Formation energy and Debye temperature for a set of crystals that contain ruthenium

Below are the formation energy and Debye temperature of 10 crystals that contain ruthenium. All values come from PET-OMat-S calculations run in UPET.

```
crystal,structure,formation energy (eV/atom),elastic Debye temperature (K)
Zr2NiRuSi2,R-3m,-0.35,336
RuOs3P8,C2/m,-0.55,523
Al8Ni5Cu2Ru,Cmmm,-0.56,469
Al3NiCuRu,Amm2,-0.55,366
Fe7Ru,P-6m2,0.08,527
NiRu2,P-62m,0.11,459
Ti2AlRu,Heusler,-0.44,300
TaAlCoRu,P4mm,-0.50,382
Al6Ni3PtRu2,P4/mmm,-0.72,457
NiCu2Ru,P4/mmm,0.29,338
```

In this table, formation energy and Debye temperature show no clear relation to each other.